### Computed band gap, electron affinity and ionisation energy of films with (10-11) faces

Recorded below are the band gap, electron affinity and ionisation energy of 8 films with (10-11) faces. Every value was calculated with PBE0@PBE using GPAW. The crystal structures had been relaxed beforehand with PBE.

```
crystal         crystal structure             film  band gap (eV)  electron affinity (eV)  ionisation energy (eV)
C(10-11)                 P6_3/mmc  6.8 Å, H-capped          4.057                   0.414                   4.471
Li2HfN2(10-11)              P-3m1           10.0 Å          2.995                   1.600                   4.595
Li2SnN2(10-11)              P-3m1            5.1 Å          2.531                   2.274                   4.805
MgSiO3(10-11)                 R-3            7.9 Å          5.564                   1.727                   7.291
In2S3(10-11)                 R-3c            8.2 Å          2.860                   4.864                   7.724
NaSbO3(10-11)                 R-3           18.0 Å          4.183                   3.909                   8.092
In2O3(10-11)                 R-3c            9.2 Å          2.938                   5.453                   8.390
ZnSnO3(10-11)                 R-3            8.9 Å          3.484                   5.158                   8.642
```

No crystal in the table exceeds In2O3(10-11) in electron affinity (5.453 eV), and none falls below C(10-11) (0.414 eV). The ionisation energy and the electron affinity broadly go together: crystals whose ionisation energy is higher mostly have a larger electron affinity. The tendency fails for MgSiO3(10-11) relative to Li2SnN2(10-11): the ionisation energy is higher for MgSiO3(10-11) (7.291 eV, as against 4.805 eV), whereas the electron affinity is smaller (1.727 eV, as against 2.274 eV). A mean electron affinity of 4.062 eV is found for the 4 crystals that contain oxygen, and of 2.288 eV for the rest.